Crystals that contain germanium: densities of states near the Fermi level

The densities of states near the Fermi level given here for 12 crystals that contain germanium were obtained by calculation, using revPBE as implemented in SIESTA. The calculations use structures that had first been relaxed with PBE. The mean atomic mass in the table is not a result of the calculations. It follows directly from the chemical formula.

| crystal | structure | DOS within 0.2 eV of the Fermi level (states/eV per atom) | mean atomic mass (u) |
|---|---|---|---|
| V6OsGe | Pm-3 | 0.856 | 71 |
| ZnGeSbP | Pmm2 | 0.173 | 73 |
| RuGeO4 | Cmmm | 0.534 | 40 |
| CoPt3Si3Ge | Pm | 0.305 | 100 |
| NiPtSiGe | Pmc2_1 | 0.278 | 89 |
| Ni2SiGe | Pmc2_1 | 0.304 | 55 |
| Na2Al2SiGe | P4mm | 0.151 | 33 |
| Si4GeC3 | Cm | 0.133 | 28 |
| MoSiGe | Cmmm | 0.143 | 66 |
| NiPtSiGe | P4mm | 0.286 | 89 |
| Ni2Ge | P6_3/mmc | 0.648 | 63 |
| Pt3IrSi3Ge | Pm | 0.258 | 117 |

The highest density of states near the Fermi level in the table belongs to V6OsGe, at 0.856 states/eV per atom. The lowest belongs to Si4GeC3, at 0.133 states/eV per atom. Comparing the density of states near the Fermi level with the mean atomic mass across the table, no clear pattern appears. The density of states near the Fermi level hardly separates CoPt3Si3Ge (0.305 states/eV per atom) from Ni2SiGe (0.304 states/eV per atom), whereas the mean atomic mass does: 100 u for CoPt3Si3Ge and 55 u for Ni2SiGe.